Here you find 11 crystals of space group I4/mmm with their bulk modulus and volume per atom, all calculated with PET-MAD-S 1.6 using UPET.

```
crystal,bulk modulus (GPa),volume per atom (Å³)
Ca3Br4F2,22,33.7
Li4AgI5,25,27.3
Pb3Te2S,41,32.4
Rb4SrMgZn2F12,65,15.3
LuYCl2F4,65,24.1
Bi2SeO2,82,18.6
Al,84,15.9
Sc2BN3,125,10.8
HfAgGe,128,17.9
Nb2Ru,178,16.6
Sc3BN4,191,10.5
```

The highest bulk modulus in the table belongs to Sc3BN4 (191 GPa), the lowest to Ca3Br4F2 (22 GPa). In most cases, the crystals whose bulk modulus is higher are those whose volume per atom is smaller. Among the exceptions I count HfAgGe and Rb4SrMgZn2F12. Here the crystal with the higher bulk modulus, HfAgGe (128 GPa against 65 GPa), has the larger volume per atom (17.9 Å³ against 15.3 Å³). The 3 crystals that contain fluorine have a mean bulk modulus of 51 GPa. For the others the mean is 107 GPa.